## Results for crystals of three elements: Poisson's ratio, longitudinal speed of sound, estimated Vickers hardness and volume per atom

Calculations with PET-OMat-S in UPET gave the Poisson's ratio, longitudinal speed of sound, estimated Vickers hardness and volume per atom of 9 crystals of three elements. These values are collected in the table.

```
crystal           Poisson's ratio  longitudinal speed of sound (km/s)  estimated Vickers hardness (GPa)  volume per atom (Å³)
Ga2SbAs (Pmn2_1)           0.2337                               4.268                               5.0                  26.8
GaIn3As4 (P-43m)           0.2753                               4.060                               4.1                  28.1
Al8As5P3 (Amm2)            0.2577                               6.367                               6.3                  22.5
Ga6PN5 (P31m)              0.2328                               6.935                              13.9                  13.0
SiGeSn2 (Imm2)             0.2376                               4.343                               4.8                  28.9
Al4InSb5 (Imm2)            0.2648                               4.234                               3.8                  31.4
SiGe3C (R3m)               0.2348                               5.683                               7.9                  18.3
Al8As7P (Pmm2)             0.2555                               5.969                               6.1                  23.2
Al3Sb2As (Cc)              0.2526                               4.908                               4.8                  27.8
```

The Poisson's ratio tends to fall as the estimated Vickers hardness rises. It is mostly lower where the estimated Vickers hardness is higher. Check Al8As5P3 and SiGeSn2 for yourself. Al8As5P3 has the higher estimated Vickers hardness (6.3 GPa, against 4.8 GPa for SiGeSn2), yet its Poisson's ratio (0.2577) is higher than that of SiGeSn2 (0.2376).

The Poisson's ratio is highest for GaIn3As4 and lowest for Ga6PN5. The values are 0.2753 and 0.2328. Of the crystals listed, 4 contain aluminium. Their Poisson's ratio averages 0.2576, against 0.2428 for the others.